## Table of defect formation energy, outward shift of the neighbours and maximum shift of a host atom for selenium vacancies

We consider 8 selenium vacancies. Their defect formation energy, outward shift of the neighbours and maximum shift of a host atom were calculated with VASP at the rev-vdW-DF2 level and are listed below.

| crystal | crystal structure | defect | defect formation energy (eV) | mean outward shift of neighbours (Å) | max. shift of a host atom (Å) |
|---|---|---|---|---|---|
| TiSn2Se6 | C2/m | Se vacancy (next to 3 Sn), cell of 26 atoms | 0.601 | 0.3 | 0.46 |
| PtSnSe2S2 | P2/m | Se vacancy, cell of 23 atoms | 1.887 | 0.1 | 0.24 |
| ZrTiSeS3 | P3m1 | Se vacancy, cell of 23 atoms | 2.373 | 0.2 | 0.23 |
| NbMo3Se8 | P-6m2 | Se vacancy (site 4 of 4), cell of 35 atoms | 3.101 | 0.0 | 0.08 |
| TaWSe4 | P-6m2 | Se vacancy (next to 3 W), cell of 23 atoms | 3.453 | −0.1 | 0.08 |
| ZrSnSeS3 | P3m1 | Se vacancy, cell of 23 atoms | 3.292 | 0.1 | 0.08 |
| Hf2Se3S | P3m1 | Se vacancy (site 2 of 3), cell of 23 atoms | 3.724 | 0.1 | 0.05 |
| TiMoSe2S2 | P3m1 | Se vacancy (next to 3 Mo), cell of 23 atoms | 3.142 | 0.0 | 0.05 |

A mean maximum shift of a host atom of 0.26 Å is found for the 3 crystals that contain tin, compared with 0.10 Å for the rest. The defect formation energy and the maximum shift of a host atom tend to move in opposite directions: where the defect formation energy is higher, the maximum shift of a host atom is usually smaller. An exception is the Se vacancy in TaWSe4. Its defect formation energy of 3.453 eV exceeds the 3.142 eV of the Se vacancy in TiMoSe2S2, but its maximum shift of a host atom, 0.08 Å, is larger than that of the Se vacancy in TiMoSe2S2, 0.05 Å. Only neutral defects are treated, and the exchange of atoms is taken with respect to the pure elements.